Calculations with revPBE+D3(BJ) in CP2K provided the band gaps of 7 crystals that contain indium, which are summarized in the table below. These calculations start from structures that had previously been relaxed with PBE+D3(BJ). The mean atomic mass requires no calculation of the crystal. It is obtained from the formula alone.

```
crystal       structure  mean atomic mass (u)  band gap (eV)
Ga3In3Te2Se4         Cm                    94           0.45
In6Se5S              Cm                    93           0.43
GaIn3Se4             Cm                    91           0.38
Ga7InSe7S          P3m1                    74           0.81
GaIn5Bi5Sb         Pmm2                   151           0.00
GaIn3Se4             Pm                    91           0.40
In2TeSe              Cm                   109           0.28
```

Of all entries, GaIn5Bi5Sb shows the smallest band gap, 0.00 eV, and Ga7InSe7S the largest, 0.81 eV. There is a general tendency for the mean atomic mass to be lower in crystals whose band gap is larger. Against this trend, Ga3In3Te2Se4 has a larger band gap than GaIn3Se4 (Cm) (0.45 eV versus 0.38 eV), and still the mean atomic mass of Ga3In3Te2Se4 is higher: 94 u against 91 u.